A table of zinc interstitials with their defect formation energy and gap between filled and empty levels

Below are the defect formation energy and gap between filled and empty levels of 10 zinc interstitials. We calculated them with PBEsol, using VASP.

| crystal | crystal structure | defect | defect formation energy (eV) | gap between filled and empty levels (eV) |
|---|---|---|---|---|
| Zn2SeS | P3m1 | Zn interstitial, cell of 37 atoms | 2.7 | 0.401 |
| ZnCd3Se4 | P-43m | Zn interstitial, cell of 33 atoms | 1.8 | 0.645 |
| Zn5Be2Se3S4 | R3m | Zn interstitial, cell of 57 atoms | 3.6 | 0.000 |
| NaZnAs | P4/nmm | Zn interstitial, cell of 25 atoms | 2.2 | 0.000 |
| Mg2ZnCdO4 | P3m1 | Zn interstitial, cell of 33 atoms | 2.0 | 0.471 |
| MgZnO2 | Cm | Zn interstitial, cell of 37 atoms | 4.2 | 0.417 |
| Mg2Zn2CdO5 | R3m | Zn interstitial, cell of 31 atoms | 1.6 | 0.000 |
| Zn3SeS2 | P3m1 | Zn interstitial, cell of 37 atoms | 3.0 | 0.623 |
| MgZn2CdO4 | Cm | Zn interstitial, cell of 33 atoms | 2.5 | 0.691 |
| ZnO | P4_2/mnm | Zn interstitial, +3% biaxial strain in the (001) plane, cell of 33 atoms | 5.1 | 0.049 |

There is no clear link between gap between filled and empty levels and defect formation energy in this table. The defects are neutral. Their energies are for atoms exchanged with the pure elements.